**Volume per atom and density of crystals of space group P6/mmm**

The following table contains calculated volume per atom and density for 11 crystals of space group P6/mmm. The calculations used PBE as implemented in VASP. The mean atomic mass is determined by the formula and requires no calculation.

```
crystal  volume per atom (Å³)  density (g/cm³)  mean atomic mass (u)
GeSbTe3                 39.55             4.85                   115
Co4F                    14.70             5.75                    51
NaB5                     7.89             2.70                    13
NbSnTe4                 26.88             7.43                   120
Si4N                    15.65             2.68                    25
GaH2                     8.40             4.73                    24
TiPb2                   25.91             9.88                   154
Ba5Y3                   45.77             4.32                   119
BeRhS3                  19.47             3.55                    42
LiH3                    13.63             0.30                     2
KH2Cl3                  18.11             2.25                    25
```

The volume per atom and the mean atomic mass tend to increase together across the table. Contrary to this tendency, the mean atomic mass of GeSbTe3 (115 u) is lower than that of TiPb2 (154 u), even though the volume per atom of GeSbTe3 (39.55 Å³) is larger than that of TiPb2 (25.91 Å³). The 3 crystals in the table that contain hydrogen differ in mean volume per atom from the others: 13.38 Å³ compared with 24.48 Å³.